We used Quantum ESPRESSO with PBEsol to calculate the density of states near the Fermi level and defect formation energy of 7 point defects in crystals that contain iridium. The table shows what came out.

| crystal | crystal structure | defect | DOS within 0.4 eV of the Fermi level (states/eV per atom) | defect formation energy (eV) |
|---|---|---|---|---|
| NbIr2WO8 | Cmmm | O vacancy (next to 2 Ir and 1 Nb), cell of 23 atoms | 0.3 | 3.75 |
| Ir3Mo | Cu3Au type | O interstitial, cell of 33 atoms | 0.7 | 2.02 |
| IrRu | P4/mmm | Ir vacancy, cell of 31 atoms | 1.0 | 3.20 |
| MnIrSb | half-Heusler | Sb interstitial, cell of 25 atoms | 0.5 | 1.14 |
| Ta2NbIr | Heusler | Ta vacancy, cell of 31 atoms | 0.6 | 3.44 |
| BaIr2P2 | I4/mmm | Ir-on-P antisite, cell of 25 atoms | 0.3 | 1.62 |
| Ir3RuO8 | Immm | O vacancy (site 1 of 3), cell of 23 atoms | 0.5 | 3.71 |

In this table we could not see any clear relation between the density of states near the Fermi level and the defect formation energy.

The defects are neutral, and their energies refer to atoms exchanged with the pure elements.